## Computed minimum direct gap, refractive index and birefringence for crystals that contain oxygen

For 7 crystals that contain oxygen, we calculate the minimum direct gap, refractive index and birefringence with PBEsol+D3(BJ), running the calculations in VASP, and collect the results in the table below. All calculations start from crystal structures that r2SCAN has already relaxed.

```
crystal            minimum direct gap (eV)  long-wavelength refractive index  birefringence, extraordinary less ordinary index
AlCuO2 (P6_3/mmc)                    2.514                             2.383                                            -0.347
SrBi2O6 (P-31m)                      1.613                             2.075                                            -0.316
Ca2SiO4 (I4/mmm)                     5.043                             1.948                                             0.006
Al3InO6 (R-3)                        3.906                             1.866                                            -0.105
Al3GaO6 (R-3)                        4.941                             1.832                                            -0.079
Al2O3 (R-3c)                         6.145                             1.804                                            -0.009
MgAl2O4 (spinel)                     5.301                             1.754                                             0.000
```

Where the refractive index is higher, the minimum direct gap tends to be smaller. With a refractive index of 2.383, AlCuO2 outranks SrBi2O6 at 2.075. Its minimum direct gap, however, comes out larger: 2.514 eV for AlCuO2 against 1.613 eV for SrBi2O6. The refractive index ranges from 1.754 for MgAl2O4 up to 2.383 for AlCuO2.